**Computed band gaps across crystals that contain gallium**

The table below lists the band gaps of 18 crystals that contain gallium, calculated with PBEsol in FLEUR. The mean atomic mass is not a calculated result. It follows directly from the formula.

```
crystal        structure  mean atomic mass (u)  band gap (eV)
LiGa               Fd-3m                  38.3           0.00
LiGa2Pt          Heusler                  85.4           0.00
GaCo4Ni3          P4/mmm                  60.2           0.00
GaIn3N4               Pm                  58.8           0.00
GaInCu2Se4           I-4                  78.4           0.00
MnGaRh2          Heusler                  82.6           0.00
La2Sc4GaInN8        Cmmm                  47.1           0.00
GaAu4Sb               R3                 163.2           0.00
GaInS3               R32                  56.1           0.38
GaBPN               P3m1                  31.4           0.44
LaGa2FeO6          I-42m                  43.0           0.62
YScGaN3             P3m1                  40.9           0.72
Al2Ga2AsP3          Amm2                  45.2           1.22
GaIn3O6               R3                  51.0           1.32
AlGaAsP       I2_12_12_1                  50.7           1.34
ScGaInN3            P3m1                  45.3           1.55
ScAlGa2O6             R3                  30.7           3.69
ScAl2GaO6             R3                  26.5           4.66
```

Band gap and mean atomic mass tend to move in opposite directions here, with some exceptions. One exception: GaIn3O6 has the larger band gap (1.32 eV against 0.00 eV for LiGa), yet its mean atomic mass (51.0 u) is higher than that of LiGa (38.3 u).

Some of these crystals exist only on paper, and calculations like these do not tell which ones can be made.